**Mean nearest-neighbour distance, band gap and effective hole mass of crystals that contain oxygen**

We calculate the mean nearest-neighbour distance, band gap and effective hole mass of 9 crystals that contain oxygen. We use PBE and run the calculations in VASP. The table below shows the results. The formula fixes the mean atomic mass. The calculations do not produce it.

| crystal | structure | mean nearest-neighbour distance (Å) | band gap (eV) | mean atomic mass (u) | hole mass (mₑ) |
|---|---|---|---|---|---|
| Na12I2BrClO4 | I4/mmm | 2.507 | 1.942 | 35 | 1.44 |
| LaTaO4 | P-4m2 | 2.167 | 2.052 | 64 | 8.54 |
| Mg8ZnCdO10 | R-3m | 2.141 | 2.232 | 27 | 1.51 |
| YAl2BiO6 | R32 | 1.999 | 2.637 | 45 | 1.28 |
| YAlO3 | Imma | 1.974 | 4.389 | 33 | 1.00 |
| ZrGeO3 | Amm2 | 1.958 | 2.524 | 42 | 0.86 |
| BaTiAl2O6 | Imm2 | 1.955 | 2.083 | 34 | 1.21 |
| CaHfAl2O6 | Imm2 | 1.951 | 4.179 | 37 | 1.19 |
| Ag2CO3 | C2/m | 1.699 | 0.434 | 46 | 1.38 |

The band gap of YAlO3 is 4.389 eV. This is the largest value here. The smallest value belongs to Ag2CO3, at 0.434 eV. The table shows a trend. The band gap is usually smaller in crystals whose effective hole mass is larger. An exception is LaTaO4 against Ag2CO3: LaTaO4 has the larger effective hole mass of the two (8.54 mₑ against 1.38 mₑ), yet its band gap of 2.052 eV is larger than that of Ag2CO3 (0.434 eV). The 4 crystals that contain aluminium have a mean band gap of 3.322 eV. The others have a mean of 1.837 eV. A similar effective hole mass does not mean a similar band gap. BaTiAl2O6 has 1.21 mₑ and CaHfAl2O6 has 1.19 mₑ, but the band gap is 2.083 eV for BaTiAl2O6 and 4.179 eV for CaHfAl2O6.

With PBE, band gaps usually come out smaller than measured values.